## Calculated mean nearest-neighbour distance and maximum zone-centre phonon frequency without LO shift across crystals of two elements

This table gives the mean nearest-neighbour distance and maximum zone-centre phonon frequency without LO shift of 11 crystals of two elements. Every value was computed with WC using Quantum ESPRESSO 7.5.

```
crystal    structure  mean nearest-neighbour distance (Å)  max. phonon at Γ, no LO shift (cm⁻¹)
NaN3            R-3m                                 1.52                               2190.02
ZnO      zinc blende                                 1.97                                385.66
HgO      zinc blende                                 2.26                                175.66
InN        rock salt                                 2.32                                275.76
AlCo       CsCl type                                 2.44                                339.12
NaAs3           R-3m                                 2.45                                338.31
NiGe       CsCl type                                 2.54                                145.18
CoPt       CsCl type                                 2.58                                204.97
AuSn       NiAs type                                 2.82                                162.07
YSn3      Cu3Au type                                 3.29                                150.32
BaSn3     Cu3Au type                                 3.46                                141.50
```

NaN3 has the highest maximum zone-centre phonon frequency without LO shift in the table, at 2190.02 cm⁻¹, and BaSn3 the lowest, at 141.50 cm⁻¹. Maximum zone-centre phonon frequency without LO shift and mean nearest-neighbour distance tend to move in opposite directions here: where the maximum zone-centre phonon frequency without LO shift is higher, the mean nearest-neighbour distance is usually smaller. NaAs3 and HgO run against this tendency: NaAs3 has the higher maximum zone-centre phonon frequency without LO shift of the two (338.31 cm⁻¹ against 175.66 cm⁻¹), yet its mean nearest-neighbour distance is larger (2.45 Å against 2.26 Å).